Mean nearest-neighbour distance and density of crystals of space group P4mm that contain bromine, a worked exercise

The mean nearest-neighbour distance and density of 8 crystals of space group P4mm that contain bromine appear in the table that follows. They come from calculations with MACE-MPA-0, carried out in MACE. The mean atomic mass is simply worked out from the formula, and so stands apart from the calculated values.

```
crystal,mean nearest-neighbour distance (Å),mean atomic mass (u),density (g/cm³)
In2Tl2IBr2Cl,3.265,120,5.5
InTlBrCl,3.224,109,5.5
InTlIBr,3.427,132,5.9
Nb4PBr,2.710,80,6.8
Ta4AsBr,2.807,146,11.1
Ta4PBr,2.734,139,11.7
Ta4CBr,2.473,136,13.3
Ta4BrN,2.507,136,13.5
```

Of all the crystals listed, InTlIBr has the largest mean nearest-neighbour distance (3.427 Å) and Ta4CBr the smallest (2.473 Å). The density and the mean nearest-neighbour distance broadly move in opposite directions: the crystals with a higher density are, for the most part, those with a smaller mean nearest-neighbour distance. Compare InTlIBr with InTlBrCl. The density of InTlIBr is higher (5.9 g/cm³ against 5.5 g/cm³), while its mean nearest-neighbour distance is larger (3.427 Å against 3.224 Å).